### Results for magnesium-doped crystals that contain tellurium: distance to the site's neighbours and change in volume per atom

This table holds distance to the site's neighbours and change in volume per atom of 7 magnesium-doped crystals that contain tellurium, all worked out by calculation in VASP 6.6.1 with r2SCAN.

\begin{tabular}{lrrrr}
\hline
crystal & crystal structure & defect & mean distance to neighbours (Å) & change in volume (\%) \\
\hline
Li2ZrTeO6 & R3 & Mg-doped, cell of 40 atoms & 2.0275 & 1.767 \\
AgInTe2 & R-3m & Mg-doped, cell of 28 atoms & 2.9881 & -0.715 \\
NbAu3Te4 & P-43m & Mg-doped, cell of 32 atoms & 2.7496 & 1.392 \\
CdCu2SnTe4 & I-42m & Mg-doped, cell of 32 atoms & 2.7846 & 2.559 \\
AgSbTe2 & R-3m & Mg-doped, cell of 28 atoms & 2.9686 & 0.840 \\
CdTe & zinc blende & Mg-doped, cell of 32 atoms & 2.7967 & -0.272 \\
GaInTe2 & R-3m & Mg-doped, cell of 28 atoms & 2.9835 & -0.789 \\
\hline
\end{tabular}

A larger change in volume per atom tends to go with a smaller distance to the site's neighbours, though not in every case. Not every pair follows the tendency. Mg-doped AgInTe2 has a larger change in volume per atom than Mg-doped GaInTe2 (-0.715 % and -0.789 %), but its distance to the site's neighbours is larger (2.9881 Å and 2.9835 Å). Mg-doped CdCu2SnTe4 has the largest change in volume per atom in the table, at 2.559 %, and Mg-doped GaInTe2 the smallest, at -0.789 %.